# Values of band gaps for crystals of two elements

Calculations with G0W0@PBE in VASP yield the band gaps of the 8 crystals of two elements in the table. Before these calculations, the structures were relaxed with PBE. The column of mean atomic mass is derived from the formula rather than calculated.

```
crystal              mean atomic mass (u)  band gap (eV)
HfSe2 (P4_2/nmc)                   112.14            0.5
Li2As3 (C2/m)                       47.73            1.0
HfC (P6_3mc)                        95.25            1.1
In2O3 (R-3c)                        55.53            1.7
TeO3 (R-3c)                         43.90            2.4
Na2O (antifluorite)                 20.66            3.5
TiO2 (P4_2/nmc)                     26.62            3.9
LiF (rock salt)                     12.97           13.1
```

Where the band gap is larger, the mean atomic mass is mostly lower. The tendency does not hold for HfC and Li2As3: the band gap of HfC is larger (1.1 eV against 1.0 eV), but its mean atomic mass, 95.25 u, is higher than that of Li2As3, 47.73 u. No crystal in the table exceeds the band gap of LiF (13.1 eV), and none falls below that of HfSe2 (0.5 eV).